### Exercise: density of states near the Fermi level and mean nearest-neighbour distance for a set of films with (111) faces

We calculated the density of states near the Fermi level and mean nearest-neighbour distance for 19 films with (111) faces with PBE in GPAW 26.7.0. The results are given in the table.

| crystal | crystal structure | film | DOS within 0.2 eV of the Fermi level (states/eV per atom) | mean nearest-neighbour distance (Å) |
|---|---|---|---|---|
| CoSi2(111) | – | 12 Å, Si at the surface | 0.5 | 2.31 |
| Al(111) | fcc | 11.7 Å | 0.5 | 2.86 |
| Pd(111) | fcc | 9.1 Å | 2.3 | 2.78 |
| NbMo6(111) | – | 13 Å, Nb at the surface | 1.0 | 2.64 |
| LuGa3(111) | Cu3Au type | 4.9 Å | 0.6 | 2.72 |
| Ti(111) | fcc | 14.2 Å | 1.9 | 2.82 |
| Ni3Au2(111) | – | 10 Å, Au at the surface | 1.2 | 2.48 |
| Au(111) | fcc | 14.4 Å | 0.3 | 2.95 |
| Ni(111) | – | 10 Å, Ni at the surface | 1.8 | 2.47 |
| Nb(111) | – | 10 Å, Nb at the surface | 1.3 | 2.74 |
| ScPt3(111) | Cu3Au type | 9.2 Å | 1.0 | 2.78 |
| K(111) | bcc | 12.2 Å | 0.8 | 4.46 |
| Zr(111) | fcc | 10.3 Å | 1.7 | 3.08 |
| PtRu(111) | – | 9 Å, Ru at the surface | 1.7 | 2.68 |
| Ta(111) | bcc | 9.6 Å | 1.3 | 2.73 |
| Nb9W2(111) | – | 10 Å, W at the surface | 1.1 | 2.69 |
| Cu(111) | fcc | 16.8 Å | 0.3 | 2.56 |
| CeB6(111) | Pm-3m | 9.5 Å | 0.8 | 1.81 |
| InMo6(111) | – | 13 Å, In at the surface | 0.9 | 2.67 |

Knowing the mean nearest-neighbour distance of a crystal in this set did not tell us much about its density of states near the Fermi level. In this set, the mean nearest-neighbour distance ranged from 1.81 Å for CeB6(111) to 4.46 Å for K(111).